Using PBEsol as implemented in VASP 6.6.1, we computed the substitution energy and distance to the site's neighbours of 8 boron-doped crystals, and the table shows them side by side.

\begin{tabular}{lrrrr}
\hline
crystal & crystal structure & defect & substitution energy (eV) & mean distance to neighbours (Å) \\
\hline
MoSi3C4 & P3m1 & B-doped, cell of 32 atoms & 1.57 & 1.9291 \\
C & diamond & B-doped, +0.5\% biaxial strain in the (111) plane, cell of 32 atoms & 1.12 & 1.5918 \\
MgSnSb2 & R3m & B-doped, cell of 28 atoms & 1.96 & 2.3310 \\
Si3Ge3N8 & Imm2 & B-doped, cell of 28 atoms & 1.32 & 1.9949 \\
MnGeO3 & R-3 & B-doped, cell of 40 atoms & -0.55 & 2.1211 \\
SiO2 & C2/c & B-doped, cell of 24 atoms & 4.17 & 1.4598 \\
HfTiCN & R3m & B-doped, cell of 28 atoms & 1.01 & 2.2356 \\
Pb2TeS & R-3m & B-doped, cell of 28 atoms & 4.93 & 2.7285 \\
\hline
\end{tabular}

As far as this table goes, distance to the site's neighbours and substitution energy appear unrelated. Across the table, distances to the site's neighbours run from 1.4598 Å for B-doped SiO2 to 2.7285 Å for B-doped Pb2TeS. These are neutral defects. Their energies are calculated for atoms exchanged with the pure elements.